# Data brief: longitudinal speed of sound, density and shear modulus of crystals of space group R3m

Using SevenNet-0 in SevenNet 0.13.0, the longitudinal speed of sound, density and shear modulus were calculated for 15 crystals of space group R3m, and the results are tabulated below.

| crystal | longitudinal speed of sound (km/s) | density (g/cm³) | shear modulus (GPa) |
|---|---|---|---|
| ZrTaC | 5.082 | 10.20 | 52.3 |
| AlGaO3 | 7.828 | 4.87 | 83.2 |
| Ge2SnN4 | 6.701 | 6.63 | 85.7 |
| ZrHfW3Mo | 4.455 | 13.66 | 44.5 |
| Al5SbAs2P2 | 5.816 | 3.33 | 31.4 |
| Co3NiCu | 5.700 | 8.94 | 54.2 |
| In2CS | 4.526 | 5.43 | 28.2 |
| Cs3RbLi2In2Cl12 | 2.587 | 3.27 | 5.2 |
| Ge9Sn | 3.292 | 5.13 | 10.1 |
| Al2Ga5SbAs6 | 4.303 | 4.70 | 23.8 |
| SiGe9 | 3.806 | 4.86 | 15.9 |
| BaScNbSnO6 | 5.408 | 5.61 | 38.7 |
| AlGa4SbAs4 | 4.137 | 4.86 | 22.5 |
| Mg2ZnCd2Te5 | 3.307 | 4.74 | 11.5 |
| Hf4TiCN4 | 5.809 | 12.09 | 107.9 |

As a tendency, a higher shear modulus goes with a higher longitudinal speed of sound. ZrTaC and Al5SbAs2P2 run against this: ZrTaC has the higher shear modulus (52.3 GPa against 31.4 GPa), yet its longitudinal speed of sound is lower, 5.082 km/s against 5.816 km/s. Values of longitudinal speed of sound range from 2.587 km/s for Cs3RbLi2In2Cl12 to 7.828 km/s for AlGaO3.